**A table of calculated volume per atom, density and formation energy for crystals that contain tantalum**

The table lists the volume per atom, density and formation energy of 15 crystals that contain tantalum, calculated with LDA in VASP. Unlike the other columns, the mean atomic mass was derived from the formula rather than calculated.

| crystal | volume per atom (Å³) | density (g/cm³) | mean atomic mass (u) | formation energy (eV/atom) |
|---|---|---|---|---|
| TaAlGe2O8 (I-4m2) | 10.3 | 6.473 | 40.1 | -2.5467 |
| TaNbCu2O6 (R32) | 10.7 | 7.720 | 49.7 | -2.3106 |
| Ta5VN6 (P-6) | 10.7 | 13.402 | 86.6 | -1.5205 |
| YScTa2O8 (P2) | 11.6 | 7.443 | 52.0 | -3.6118 |
| BaNaTa2O6 (P4/mmm) | 12.7 | 8.079 | 61.8 | -3.1818 |
| Lu2TaN3O (Immm) | 12.8 | 10.911 | 84.1 | -1.9374 |
| TiTa2Si6 (C222) | 14.0 | 7.639 | 64.3 | -0.6100 |
| TaMo4 (I4/m) | 15.5 | 12.097 | 113.0 | -0.1060 |
| Ta2Si2Ge3C (Cmm2) | 15.7 | 8.594 | 81.0 | 0.1996 |
| ZrHfTa2Si4 (Pm) | 15.7 | 9.840 | 93.0 | -0.7118 |
| Zr6HfTaSi8 (Pm) | 16.6 | 7.059 | 70.7 | -0.9374 |
| TaAs (I4_1md) | 16.8 | 12.626 | 127.9 | -0.6188 |
| TaNbW2S8 (Pmm2) | 17.8 | 6.982 | 74.8 | -1.1047 |
| Ta4Se7S (P3m1) | 20.2 | 8.944 | 109.1 | -0.8810 |
| Ta3Pb3Se4S2 (P321) | 22.4 | 9.560 | 128.7 | -0.8108 |

In general, a higher mean atomic mass went together with a higher density, although not in every case. The tendency did not hold for Ta3Pb3Se4S2 compared with Ta5VN6: with a higher mean atomic mass (128.7 u against 86.6 u), Ta3Pb3Se4S2 had a lower density, 9.560 g/cm³ against 13.402 g/cm³. The comparison of Ta3Pb3Se4S2 and Ta5VN6 showed that the heavier atoms of Ta3Pb3Se4S2 were outweighed by the room they occupied. Its volume per atom was 22.4 Å³, against 10.7 Å³, and since density is mean atomic mass divided by volume per atom, Ta3Pb3Se4S2 was the less dense of the two.

Calculations of this kind did not establish whether all of these crystals can be made, and some exist only on paper.